Computed ionisation energy, minimum direct gap and electron affinity across films that contain silicon

For 9 films that contain silicon, the ionisation energy, minimum direct gap and electron affinity were calculated in GPAW at the HSE06@PBE level and are listed below. Prior to the calculations, each structure was relaxed with PBE.

```
crystal,crystal structure,film,ionisation energy (eV),minimum direct gap (eV),electron affinity (eV)
SiGe(110),zinc blende,"21.8 Å, H-capped",4.80,1.47,3.41
Si3Ge(001),C2/m,"6.7 Å, H-capped",5.63,2.59,3.19
Si3GeO8(010),Cmmm,9.1 Å,8.93,4.08,4.90
MgSiN2(100),Pna2_1,5.3 Å,5.71,3.52,2.22
Si2Ge(001),C2/c,"16.2 Å, H-capped",4.73,1.30,3.55
LiSi2N3(110),Cmc2_1,13.8 Å,6.44,5.28,1.41
SiGe5(010),Imm2,"18.1 Å, H-capped",4.66,1.42,3.63
SiGe3(10-10),P6_3mc,"10.4 Å, H-capped",4.78,1.44,3.38
MgSiO3(100),C2/m,5.2 Å,7.75,4.60,3.18
```

Ionisation energy and minimum direct gap tend to rise together here, with some exceptions. One exception: Si3GeO8(010) has the higher ionisation energy (8.93 eV against 6.44 eV for LiSi2N3(110)), yet its minimum direct gap (4.08 eV) is smaller than that of LiSi2N3(110) (5.28 eV).